The formation energy, elastic constant C13, Poisson's ratio and transverse speed of sound of 15 crystals that contain tungsten have been calculated with PET-OMat-S, using UPET 0.3.1. The results are collected in the following table.

```
crystal     structure  formation energy (eV/atom)  C13 (GPa)  Poisson's ratio  transverse speed of sound (km/s)
CrWPN            P3m1                     -0.2976      171.9            0.248                             3.691
Zr2WMo3N6        P3m1                     -0.7038      194.1            0.231                             4.510
NbCr2WN2         P4mm                     -0.4319      146.0            0.304                             3.646
RuWN           P4/nmm                     -0.1283      197.8            0.312                             3.131
Ta2W4Mo          R-3m                     -0.1176      197.0            0.321                             2.492
NbW2Mo           P4mm                     -0.0604      165.0            0.322                             2.698
HfCrW2N2         P4mm                     -0.5993      169.9            0.285                             3.170
HfW2Si3Ge3       I4mm                     -0.1634       83.7            0.220                             3.296
ZrWC             P3m1                     -0.3879      124.6            0.307                             2.859
Ta2WC3          P-3m1                     -0.3338      259.2            0.286                             3.396
TiCoRuW          P4mm                     -0.1829      192.0            0.328                             2.655
TaNbWSi6         I4mm                     -0.3865       92.8            0.211                             4.045
Cu4W             I4/m                      0.3882      144.4            0.408                             1.706
W5Mo2N7         P-6m2                     -0.2717      257.7            0.333                             3.097
Co7W3Mo3          R3m                     -0.0298      129.2            0.285                             3.071
```

Where the formation energy is higher, the transverse speed of sound is mostly lower. Against the trend, a higher formation energy is found for HfW2Si3Ge3 than for ZrWC (-0.1634 eV/atom and -0.3879 eV/atom), whereas the transverse speed of sound of HfW2Si3Ge3 is higher: 3.296 km/s, compared with 2.859 km/s. Averaged over the 6 crystals that contain nitrogen, the formation energy is -0.4054 eV/atom, while the remaining crystals average -0.1416 eV/atom. The formation energy of ZrWC, -0.3879 eV/atom, is close to that of TaNbWSi6, -0.3865 eV/atom. The transverse speed of sound, however, is 2.859 km/s for ZrWC and 4.045 km/s for TaNbWSi6.